## Calculated gap between filled and empty levels and maximum atomic spin moment, point defects in crystals that contain tin

Below: gap between filled and empty levels and maximum atomic spin moment for 9 point defects in crystals that contain tin, as calculated with HSE06 in VASP 6.6.1. The crystal structures had been relaxed with PBEsol before these calculations.

| crystal | crystal structure | defect | gap between filled and empty levels (eV) | max. spin moment of an atom (μB) |
|---|---|---|---|---|
| SnPS3 | – | 25% Tl, sheet | 0.55 | 0.240 |
| SnSiO4 | P-42_1m | Si vacancy, cell of 23 atoms | 0.32 | 0.675 |
| SiSn3C4 | P-43m | Si vacancy, cell of 31 atoms | 0.19 | 0.398 |
| HfSnO4 | Cmmm | Hf vacancy, cell of 23 atoms | 0.17 | 0.737 |
| SnPbTe2 | R-3m | Te-on-Pb antisite, cell of 28 atoms | 0.13 | 0.000 |
| Hf2SiSnO8 | Imm2 | Hf vacancy (site 2 of 2), cell of 23 atoms | 0.00 | 0.661 |
| BaSnO3 | cubic perovskite | 25% Fe | 0.00 | 3.843 |
| Li2SnN2 | P-3m1 | Sn vacancy, cell of 44 atoms | 0.00 | 0.434 |
| ZnCdSnO4 | Imma | Zn vacancy, cell of 27 atoms | 0.00 | 0.384 |

No clear relation between the gap between filled and empty levels and the maximum atomic spin moment was seen in this table.